We begin with a table of 13 crystals that contain zirconium. It shows the elastic constant C11, elastic constant C44, volume per atom and elastic constant C12 of each crystal, calculated in UPET with PET-OMat-S.

```
crystal              C11 (GPa)  C44 (GPa)  volume per atom (Å³)  C12 (GPa)
ZrBrCl (P4/nmm)          99.71         30                23.961      38.55
ZrInAuPd (P4mm)         122.87         12                19.804      94.34
Zr4Co4Sb3As (P-43m)     267.88         70                18.358      66.50
MgZr4AlC2 (P-6m2)       208.45         37                18.198      61.53
ZrAl3 (I4/mmm)          191.60         77                17.453      55.22
ZrCo2Si6 (P-3m1)        207.65         86                14.794     115.09
ZrNiRuSi2 (I-4m2)       252.48         78                14.710     138.60
Zr4H5 (P-42m)           119.83         33                11.850     122.05
ZrHf2MoN4 (P3m1)        377.54        112                11.772     115.73
Zr3Hf2NbN6 (P3m1)       457.83        113                11.770     143.97
Zr3HfNb2N6 (P3m1)       404.37        168                11.685     159.47
ZrHfNbN3 (P-3m1)        410.07        171                11.605     162.31
ZrTaNbVC4 (R3m)         481.65        195                11.140     148.70
```

Among these crystals, the elastic constant C12 is highest for ZrHfNbN3 and lowest for ZrBrCl, with values of 162.31 GPa and 38.55 GPa respectively. Broadly speaking, the elastic constant C12 decreases as the volume per atom increases in this set, so that a larger volume per atom generally means a lower elastic constant C12. Not every crystal fits this picture. For ZrInAuPd the volume per atom is 19.804 Å³, which is larger than the 17.453 Å³ of ZrAl3, but for ZrAl3 the elastic constant C12 is 55.22 GPa, and that of ZrInAuPd, 94.34 GPa, is higher. One more exception can be observed. Here ZrNiRuSi2 shows a larger volume per atom than ZrHf2MoN4, with 14.710 Å³ against 11.772 Å³, while the elastic constant C12 of ZrNiRuSi2 (138.60 GPa) is higher than that of ZrHf2MoN4 (115.73 GPa). The 4 crystals that contain niobium have a mean elastic constant C12 of 153.61 GPa, while the others have a mean of 89.73 GPa.